### Surface energy and mean nearest-neighbour distance of films with (001) faces

Each row of the table is one of 17 films with (001) faces, and the columns give its surface energy and mean nearest-neighbour distance. The numbers were calculated in GPAW with PBE.

```
crystal,crystal structure,film,surface energy (J/m²),mean nearest-neighbour distance (Å)
LaB12(001),Fm-3m,7.6 Å,3.3,1.76
ZrN(001),rock salt,9.2 Å,1.4,2.21
CuP2(001),P2_1/c,10.5 Å,1.1,2.23
InN(001),rock salt,9.4 Å,0.8,2.33
MnSi(001),P2_13,9.0 Å,2.1,2.34
TiSi2(001),Cmcm,12.5 Å,1.5,2.49
NiPd2IrGe2(001),P-4m2,12.9 Å,1.2,2.50
W2MoSi6(001),C222,13.3 Å,2.0,2.51
Cu(001),fcc,16.3 Å,1.4,2.56
Zr2Si3Ge(001),C2/m,14.9 Å,1.3,2.57
MgS(001),rock salt,15.5 Å,0.4,2.58
TiGe2(001),Fddd,11.0 Å,1.5,2.64
InAs(001),rock salt,11.5 Å,0.3,2.81
Al(001),fcc,6.1 Å,1.0,2.86
Al2Ga(001),C2/m,14.1 Å,0.7,2.87
SrTe2(001),Pa-3,7.9 Å,0.2,2.96
In(001),I4/mmm,13.7 Å,0.4,3.34
```

The surface energy and the mean nearest-neighbour distance mostly move in opposite directions: a higher surface energy usually comes with a smaller mean nearest-neighbour distance. TiGe2(001) and InN(001) go against this tendency. TiGe2(001) has the higher surface energy of the two (1.5 J/m² against 0.8 J/m²), yet its mean nearest-neighbour distance (2.64 Å) is larger than that of InN(001) (2.33 Å).